Calculations with HSE06 in VASP were carried out for 15 sheets that contain tellurium, and the resulting electron affinity, ionisation energy and band gap are tabulated below. The calculations were based on structures previously relaxed with PBE+D3(BJ).

```
crystal                      form  electron affinity (eV)  ionisation energy (eV)  band gap (eV)
GaGeTe               single layer                    3.77                    5.36          1.588
ZrGeTe4              single layer                    3.84                    5.10          1.255
Sb2TeSeS             single layer                    4.33                    5.40          1.063
Ga5InTe6                 2 layers                    3.45                    5.27          1.822
GaInTe2              single layer                    3.60                    5.80          2.195
Al2TeSe                  2 layers                    3.71                    5.80          2.054
Sb2Te3    turned 180°, Te over Te                    4.13                    4.99          0.863
Bi2Te3    turned 180°, Te over Te                    4.21                    5.43          1.221
CrGeTe3                  2 layers                    4.29                    5.22          0.934
InTe      turned 180°, Te over In                    3.85                    5.40          1.553
MoTe4Br                  2 layers                    3.86                    5.30          1.433
GaTe                     3 layers                    3.82                    4.99          1.175
InCuTe2                  5 layers                    3.89                    4.78          0.887
Bi2TeSe2             single layer                    4.57                    5.93          1.367
MnBi2Te4                 2 layers                    3.83                    4.81          0.979
```

A tendency is seen for the ionisation energy to be higher in crystals whose band gap is larger. An exception is Ga5InTe6: its band gap is larger than that of Bi2Te3 (1.822 eV against 1.221 eV), yet its ionisation energy is lower (5.27 eV against 5.43 eV). Bi2TeSe2 has the highest ionisation energy of the table, 5.93 eV, and InCuTe2 the lowest, 4.78 eV.